**Calculated volume per atom and transverse speed of sound for crystals that contain germanium**

The following table gives volume per atom and transverse speed of sound for 18 crystals that contain germanium, as calculated by UPET at the PET-MAD-S 1.6 level.

```json
[
  {"crystal": "GeSn2Sb", "structure": "Cm", "volume per atom (Å³)": 26.02, "transverse speed of sound (km/s)": 1.709},
  {"crystal": "VW2Si4Ge2", "structure": "Fmmm", "volume per atom (Å³)": 13.65, "transverse speed of sound (km/s)": 4.128},
  {"crystal": "Si3GeC2", "structure": "P3m1", "volume per atom (Å³)": 13.12, "transverse speed of sound (km/s)": 4.595},
  {"crystal": "HfTiGe2", "structure": "P2_1/m", "volume per atom (Å³)": 17.16, "transverse speed of sound (km/s)": 2.628},
  {"crystal": "GeBiTe2", "structure": "P2/m", "volume per atom (Å³)": 30.75, "transverse speed of sound (km/s)": 1.537},
  {"crystal": "Hf3TaSi3Ge", "structure": "Pm", "volume per atom (Å³)": 16.67, "transverse speed of sound (km/s)": 2.808},
  {"crystal": "SiGe3", "structure": "P-4m2", "volume per atom (Å³)": 22.13, "transverse speed of sound (km/s)": 3.011},
  {"crystal": "CsNaGeF6", "structure": "F-43m", "volume per atom (Å³)": 16.95, "transverse speed of sound (km/s)": 1.718},
  {"crystal": "PdPtGe", "structure": "Amm2", "volume per atom (Å³)": 15.33, "transverse speed of sound (km/s)": 1.467},
  {"crystal": "WGe2", "structure": "I4/mmm", "volume per atom (Å³)": 15.02, "transverse speed of sound (km/s)": 3.375},
  {"crystal": "CsGeI2Br", "structure": "Pmmm", "volume per atom (Å³)": 39.28, "transverse speed of sound (km/s)": 1.454},
  {"crystal": "LaSiGe", "structure": "I-4m2", "volume per atom (Å³)": 22.44, "transverse speed of sound (km/s)": 1.935},
  {"crystal": "Si5Ge8Sn3", "structure": "Pmm2", "volume per atom (Å³)": 23.98, "transverse speed of sound (km/s)": 2.867},
  {"crystal": "W2Si3Ge", "structure": "Cm", "volume per atom (Å³)": 13.76, "transverse speed of sound (km/s)": 3.928},
  {"crystal": "BaAlGe", "structure": "P-6m2", "volume per atom (Å³)": 28.32, "transverse speed of sound (km/s)": 2.790},
  {"crystal": "Pd2SiGe", "structure": "Pmc2_1", "volume per atom (Å³)": 15.49, "transverse speed of sound (km/s)": 2.608},
  {"crystal": "ZrHfSiGeO8", "structure": "P-1", "volume per atom (Å³)": 10.58, "transverse speed of sound (km/s)": 4.500},
  {"crystal": "Li2ZnGeTe2Se2", "structure": "P1", "volume per atom (Å³)": 26.48, "transverse speed of sound (km/s)": 1.841}
]
```

Among the crystals listed, volume per atom is largest for CsGeI2Br and smallest for ZrHfSiGeO8, with 39.28 Å³ and 10.58 Å³ respectively. Crystals with a larger volume per atom tend to have a lower transverse speed of sound. One exception: volume per atom is 28.32 Å³ for BaAlGe and 15.33 Å³ for PdPtGe, while transverse speed of sound is 2.790 km/s for BaAlGe and 1.467 km/s for PdPtGe, so the transverse speed of sound of BaAlGe is higher despite its larger volume per atom. Mean volume per atom: 14.14 Å³ for the 3 crystals that contain tungsten, 21.65 Å³ for the rest.